Calculations with MACE-MPA-0 in MACE 0.3.16 provided the elastic constant C11, elastic constant C33, Poisson's ratio and maximum zone-centre phonon frequency without LO shift of the 8 crystals of space group I4mm that contain silver in the table.

```
crystal	C11 (GPa)	C33 (GPa)	Poisson's ratio	max. phonon at Γ, no LO shift (cm⁻¹)
TiAlAg	186.1	141	0.30	297.29
AlCoAg	180.7	147	0.31	268.87
Al2NiAgRu	120.7	150	0.33	290.11
TiTaCu2Ag	159.3	145	0.35	213.45
TiCu2AgMo	195.2	151	0.37	207.35
AlCuAg	99.1	129	0.39	230.36
KNa2AgO2	62.1	48	0.40	483.86
InCuAg	82.9	102	0.41	152.28
```

Crystals with a higher elastic constant C11 tend to have a lower Poisson's ratio, although not without exception. TiCu2AgMo and AlCoAg do not follow this trend. TiCu2AgMo has the higher elastic constant C11 (195.2 GPa against 180.7 GPa), but its Poisson's ratio is higher (0.37 against 0.31).